## A table of calculated density of states near the Fermi level and Fermi velocity for crystals that contain indium

For 8 crystals that contain indium, the density of states near the Fermi level and Fermi velocity were computed at the PBE level with GPAW. The values are given in the table. Structural relaxation had been performed beforehand with LDA. The column for mean atomic mass followed from the composition alone and did not depend on the calculations.

\begin{tabular}{lrrrr}
\hline
crystal & structure & DOS within 0.2 eV of the Fermi level (states/eV per atom) & mean atomic mass (u) & mean Fermi velocity (×10⁵ m/s) \\
\hline
Ti2InAg & P4mm & 0.983 & 79.6 & 2.59 \\
InNiPt2 & C2/m & 0.723 & 140.9 & 4.09 \\
InCoCuAu & F-43m & 0.662 & 108.6 & 4.49 \\
InCoTeSe & P3m1 & 0.391 & 95.1 & 4.59 \\
InIrBi & half-Heusler & 0.458 & 172.0 & 6.93 \\
In2SbP & Cm & 0.414 & 95.6 & 8.36 \\
InAuPd2 & Heusler & 0.368 & 131.2 & 9.26 \\
GaInTe2 & R-3m & 0.407 & 109.9 & 9.59 \\
\hline
\end{tabular}

The Fermi velocity ranged from 2.59 ×10⁵ m/s for Ti2InAg to 9.59 ×10⁵ m/s for GaInTe2. The Fermi velocity tended to fall as the density of states near the Fermi level rose. The comparison of In2SbP with InCoTeSe ran counter to this: a density of states near the Fermi level of 0.414 states/eV per atom against 0.391 states/eV per atom came with a Fermi velocity of 8.36 ×10⁵ m/s against 4.59 ×10⁵ m/s, so the Fermi velocity of In2SbP was higher.